### Calculated formation energy and volume per atom for crystals that contain tantalum

This table contains 13 crystals that contain tantalum with their formation energy and volume per atom, calculated with PET-MAD-S 1.6 in UPET.

| crystal | formation energy (eV/atom) | volume per atom (Å³) |
|---|---|---|
| TaW2 (CdI2 type) | -0.0710 | 16.5 |
| TaNb3W4 (Cmmm) | -0.0230 | 17.0 |
| LiTa2SbN4 (I-4m2) | -0.5049 | 10.9 |
| Ta3NbC4 (P4/mmm) | -0.7238 | 11.2 |
| Ta5Nb (P2/m) | -0.0023 | 18.2 |
| Ta2W3 (Fmmm) | -0.0512 | 16.7 |
| Ti2TaMo3 (P4/mmm) | -0.1122 | 16.2 |
| TaMo3 (Cmmm) | -0.0520 | 16.3 |
| TiTa3WC5 (Imm2) | -0.6383 | 10.8 |
| TaWCN (Cm) | -0.6385 | 10.7 |
| Ti2Ta (P3m1) | 0.0696 | 17.4 |
| Ta2Se5 (P2/m) | -0.5140 | 28.4 |
| ZrTaNbN3 (C2/c) | -1.3859 | 11.3 |

Among the crystals listed, volume per atom is largest for Ta2Se5 and smallest for TaWCN, with 28.4 Å³ and 10.7 Å³ respectively. Crystals with a higher formation energy tend to have a larger volume per atom. One exception: formation energy is -0.0512 eV/atom for Ta2W3 and -0.5140 eV/atom for Ta2Se5, while volume per atom is 16.7 Å³ for Ta2W3 and 28.4 Å³ for Ta2Se5, so the volume per atom of Ta2W3 is smaller despite its higher formation energy.

Not all of these crystals are necessarily makeable. The calculations do not address this, and some crystals exist only on paper.